### Calculated ionisation energy, band gap and maximum atomic spin moment for sheets that contain nickel

Below are 6 sheets that contain nickel with their ionisation energy, band gap and maximum atomic spin moment. All values were calculated in GPAW at the PBEsol level.

| crystal | ionisation energy (eV) | band gap (eV) | max. spin moment of an atom (μB) |
|---|---|---|---|
| NiI2 | 5.0 | 0.15 | 1.24 |
| CdNi2Br6 | 6.0 | 0.84 | 1.38 |
| Zn3NiBr8 | 6.3 | 0.95 | 1.38 |
| CdNi2Cl6 | 6.6 | 1.16 | 1.45 |
| CoNi2Cl6 | 6.2 | 0.27 | 2.44 |
| MnNi2Cl6 | 5.9 | 0.49 | 4.30 |

In crystals whose band gap is larger, the ionisation energy is mostly higher. The trend fails for CdNi2Br6 and CoNi2Cl6. Although the band gap of CdNi2Br6 is larger (0.84 eV, against 0.27 eV), its ionisation energy is lower, at 6.0 eV against 6.2 eV. CdNi2Cl6 has the largest band gap, at 1.16 eV. NiI2 has the smallest, at 0.15 eV.